Here are 11 crystals of space group P2/m that contain sulfur, each with its density, volume per atom, lattice parameter b and formation energy. None of these numbers is measured. They come from PBE calculations that I ran in the unnamed code.

| crystal | density (g/cm³) | volume per atom (Å³) | b (Å) | formation energy (eV/atom) |
|---|---|---|---|---|
| Nb2S5 | 3.247 | 25.3 | 4.731 | -0.606 |
| Pb4Te2SeS | 7.793 | 31.8 | 4.482 | -0.471 |
| Pb6Te2SeS3 | 7.628 | 30.4 | 4.411 | -0.471 |
| Pb4TeSeS2 | 7.651 | 29.8 | 4.385 | -0.502 |
| Sn4Te2SeS | 5.919 | 29.5 | 4.374 | -0.341 |
| Pb4TeSeSO | 7.987 | 28.2 | 4.341 | -0.502 |
| Cd4Te2SeS | 6.668 | 25.4 | 4.124 | -0.360 |
| Ge4Te2SeS | 5.634 | 24.2 | 4.095 | -0.120 |
| NaCr2S4 | 3.013 | 20.1 | 3.464 | -0.804 |
| NaFe2S4 | 3.345 | 18.6 | 3.398 | -0.549 |
| NaW2S4 | 6.279 | 19.6 | 3.268 | -0.628 |

Crystals with a larger lattice parameter b mostly turn out to have a larger volume per atom as well. The tendency does not hold for Nb2S5 compared with Pb4TeSeS2. Although the lattice parameter b of Nb2S5 is larger (4.731 Å against 4.385 Å), its volume per atom, 25.3 Å³, is smaller than the 29.8 Å³ of Pb4TeSeS2. If I separate the 3 crystals that contain sodium from the others, their mean lattice parameter b comes to 3.377 Å, compared with 4.368 Å.

I should mention that PBE usually overestimates volumes slightly, and the densities therefore come out slightly too low. A calculation of this kind cannot settle whether every crystal here can be made, and a few of them exist only on paper.